Longitudinal speed of sound, Debye temperature and mean nearest-neighbour distance of crystals of three elements, calculated

The table below lists longitudinal speed of sound, Debye temperature and mean nearest-neighbour distance for 13 crystals of three elements. All values were calculated with PET-OMAD-S in UPET 0.3.1.

```
crystal   structure  longitudinal speed of sound (km/s)  elastic Debye temperature (K)  mean nearest-neighbour distance (Å)
GeSn2Pb2       Imm2                               2.862                         147.52                                 2.78
K4BrF3        Pm-3m                               3.944                         258.88                                 2.90
K5Na3S4       P-43m                               4.304                         234.24                                 3.04
YScSb2       P4/mmm                               4.353                         270.63                                 2.99
La3PbS4       Pm-3m                               4.553                         237.63                                 2.92
Zn3BeSe4      P-43m                               4.602                         306.60                                 2.32
Hf2SiGe3         C2                               4.857                         372.09                                 2.69
La2YS3         Immm                               4.928                         279.13                                 2.81
YOs2Si2      I4/mmm                               4.971                         354.38                                 2.54
Zn5SeS4          Cm                               5.081                         329.31                                 2.33
Ga2CS           R3m                               5.888                         452.84                                 2.06
MgGeO2         R-3m                               7.659                         697.62                                 2.19
Zr5C2N3        R-3m                               7.726                         650.90                                 2.29
```

Sorting by longitudinal speed of sound roughly sorts by Debye temperature too. A higher longitudinal speed of sound mostly means a higher Debye temperature. The trend fails for Zn5SeS4 and Hf2SiGe3. Of the two, Zn5SeS4 has the higher longitudinal speed of sound, at 5.081 km/s against 4.857 km/s. Yet its Debye temperature of 329.31 K is lower than the 372.09 K of Hf2SiGe3.